Computed formation energy, longitudinal speed of sound and Debye temperature of crystals that contain iron

For 11 crystals that contain iron, the formation energy, longitudinal speed of sound and Debye temperature were obtained from MACE-MPA-0 calculations carried out in MACE, and the results are compiled below.

```
crystal       structure  formation energy (eV/atom)  longitudinal speed of sound (km/s)  elastic Debye temperature (K)
MgFeTe2           P-4m2                      -0.273                                3.70                            190
Fe3Ni2AgPt6        C2/m                      -0.132                                4.63                            323
Fe4Pt            I4/mmm                      -0.064                                5.08                            360
Fe3Co2Cu7         P-4m2                       0.148                                5.18                            390
MnFe3              P2/m                       0.053                                5.26                            462
GaFe5              Cmmm                      -0.058                                5.89                            448
Fe3Ni8Pt           Pmmm                      -0.113                                5.96                            472
Fe5Ni              Cmmm                       0.030                                6.02                            465
Fe3Co4Ni2Si3      P-3m1                      -0.316                                6.11                            389
Fe2SiGe            P2_1                      -0.282                                6.24                            538
Ti2MnFe          P4/mmm                      -0.361                                6.62                            503
```

A broad positive correlation between Debye temperature and longitudinal speed of sound is observed, with a higher Debye temperature mostly going together with a higher longitudinal speed of sound. One counterexample is found in MnFe3, whose Debye temperature is higher than that of Fe3Co4Ni2Si3 (462 K against 389 K) while its longitudinal speed of sound is lower (5.26 km/s against 6.11 km/s). The Debye temperatures range from 190 K for MgFeTe2 to 538 K for Fe2SiGe.